Density of states near the Fermi level and defect formation energy of hydrogen interstitials

For each of 8 hydrogen interstitials, the table gives the density of states near the Fermi level and defect formation energy as calculated with r2SCAN in VASP.

```
crystal  crystal structure                            defect  DOS within 0.4 eV of the Fermi level (states/eV per atom)  defect formation energy (eV)
Cd2SeS                R-3m  H interstitial, cell of 29 atoms                                                       0.07                           0.9
ZrReSi               P-62m  H interstitial, cell of 28 atoms                                                       0.17                           0.1
NbAlCo2            Heusler  H interstitial, cell of 33 atoms                                                       0.20                           0.4
MgZn2          cubic Laves  H interstitial, cell of 25 atoms                                                       0.24                           0.8
TiIrO4                Cmmm  H interstitial, cell of 25 atoms                                                       0.30                          −0.4
LaS              rock salt  H interstitial, cell of 33 atoms                                                       0.51                          −0.1
Nb3Ga                Pm-3n  H interstitial, cell of 33 atoms                                                       1.11                          −0.3
YB2                 P6/mmm  H interstitial, cell of 25 atoms                                                       0.26                           0.1
```

On the whole, the defect formation energy falls as the density of states near the Fermi level rises. For the H interstitial in MgZn2 and the H interstitial in ZrReSi the order is different: the H interstitial in MgZn2 has the higher density of states near the Fermi level (0.24 states/eV per atom versus 0.17 states/eV per atom), while its defect formation energy (0.8 eV) is higher than that of the H interstitial in ZrReSi (0.1 eV). Of all the entries, the H interstitial in Cd2SeS has the highest defect formation energy, at 0.9 eV. The lowest defect formation energy, −0.4 eV, is found for the H interstitial in TiIrO4. All defects are neutral. Their energies refer to atoms exchanged with the pure elements.